## How crystals of space group P-3m1 compare in degree of spin polarisation near the Fermi level, density and volume per atom

For 17 crystals of space group P-3m1, we calculated the degree of spin polarisation near the Fermi level, density and volume per atom with PBEsol, using the unnamed plane-wave code, and gathered the results in the table. The average atomic mass comes from the chemical formula rather than from the calculations.

\begin{tabular}{lrrrr}
\hline
crystal & mean atomic mass (u) & degree of spin polarisation (\%) & density (g/cm³) & volume per atom (Å³) \\
\hline
Pr2SeO2 & 78.56 & 100 & 7.106 & 18.358 \\
Hf2VO6 & 55.99 & 100 & 9.283 & 10.016 \\
Sr2CrGeO6 & 39.59 & 100 & 5.312 & 12.374 \\
CrAg2O2 & 59.95 & 88 & 7.838 & 12.701 \\
MnCrSe2 & 66.22 & 65 & 6.531 & 16.837 \\
LaYV2O6 & 42.57 & 63 & 5.454 & 12.962 \\
Fe2Si & 46.59 & 55 & 7.443 & 10.395 \\
AlCo2 & 48.28 & 51 & 7.248 & 11.062 \\
Na2MnN2 & 25.79 & 45 & 3.199 & 13.384 \\
Sr2ReGeO6 & 53.01 & 43 & 6.519 & 13.501 \\
CdCu2SnO4 & 52.78 & 34 & 6.092 & 14.386 \\
Co3IrRu2 & 95.19 & 32 & 12.909 & 12.245 \\
Co2N3 & 31.98 & 22 & 6.588 & 8.060 \\
LiTiTe2 & 77.50 & 16 & 5.774 & 22.290 \\
CrFe2 & 54.56 & 16 & 8.347 & 10.855 \\
LaYFe2O6 & 43.55 & 13 & 5.559 & 13.009 \\
MgMnMo2N4 & 40.90 & 5 & 7.257 & 9.358 \\
\hline
\end{tabular}

Although the mean atomic mass of Pr2SeO2 (78.56 u) is close to that of LiTiTe2 (77.50 u), the two differ clearly in degree of spin polarisation near the Fermi level: 100 % for Pr2SeO2, 16 % for LiTiTe2. Knowing the mean atomic mass of a crystal here tells you little about its degree of spin polarisation near the Fermi level.